## Summary of lattice parameter c and maximum zone-centre phonon frequency without LO shift for crystals of space group Cc

Listed below are 12 crystals of space group Cc together with their lattice parameter c and maximum zone-centre phonon frequency without LO shift. These values were obtained from r2SCAN calculations in the unnamed plane-wave code.

```
crystal,c (Å),"max. phonon at Γ, no LO shift (cm⁻¹)"
BeCd2Se3,6.978,463.6
ZnCd2Se3,7.283,207.2
GaCuSiO4,5.676,1005.9
Ca2MgTe3,8.292,242.4
Ca2MgSe3,7.660,271.4
Ge2SiN4,5.781,905.6
Al2TeSeS,7.202,458.7
TiGeP2O,5.741,746.9
Ca2MgS3,7.320,314.4
Sb2TeSeS,7.998,317.5
Ga2S3,7.059,404.9
Al2S3,7.036,507.6
```

The maximum zone-centre phonon frequency without LO shift ranges from 207.2 cm⁻¹ for ZnCd2Se3 to 1005.9 cm⁻¹ for GaCuSiO4. A tendency is apparent: where the maximum zone-centre phonon frequency without LO shift is higher, the lattice parameter c is usually smaller. This does not hold for Sb2TeSeS and ZnCd2Se3. The maximum zone-centre phonon frequency without LO shift is 317.5 cm⁻¹ for Sb2TeSeS and 207.2 cm⁻¹ for ZnCd2Se3, whereas the lattice parameter c is 7.998 Å for Sb2TeSeS and 7.283 Å for ZnCd2Se3, so that the lattice parameter c of Sb2TeSeS is larger. A mean maximum zone-centre phonon frequency without LO shift of 276.1 cm⁻¹ is obtained for the 3 crystals that contain calcium, against 557.5 cm⁻¹ for all others. A monotonic decrease in maximum zone-centre phonon frequency without LO shift is seen down the group in the series Ca2MgS3 314.4 cm⁻¹, Ca2MgSe3 271.4 cm⁻¹, Ca2MgTe3 242.4 cm⁻¹.